### Table of densities of states near the Fermi level for crystals of space group P3m1 that contain gold

This page collects the calculated densities of states near the Fermi level of 7 crystals of space group P3m1 that contain gold, obtained with HSE06 in the unnamed plane-wave code. All crystal structures had been relaxed with another method, r2SCAN, before these runs. The mean atomic mass column is derived from the formula, not computed.

| crystal | DOS within 0.2 eV of the Fermi level (states/eV per atom) | mean atomic mass (u) |
|---|---|---|
| In2Ni2Au | 0.367 | 109 |
| AgAuPd2Sn | 0.351 | 127 |
| In2AuPd2 | 0.342 | 128 |
| InAuPd2Sn | 0.321 | 129 |
| AuPd2SnSb | 0.319 | 130 |
| GaAuPd2Sn | 0.318 | 120 |
| In2Cu2Au | 0.233 | 111 |

In2Ni2Au has the highest density of states near the Fermi level in the table, 0.367 states/eV per atom, and In2Cu2Au the lowest density of states near the Fermi level, 0.233 states/eV per atom. In this table, density of states near the Fermi level and mean atomic mass show no clear relation.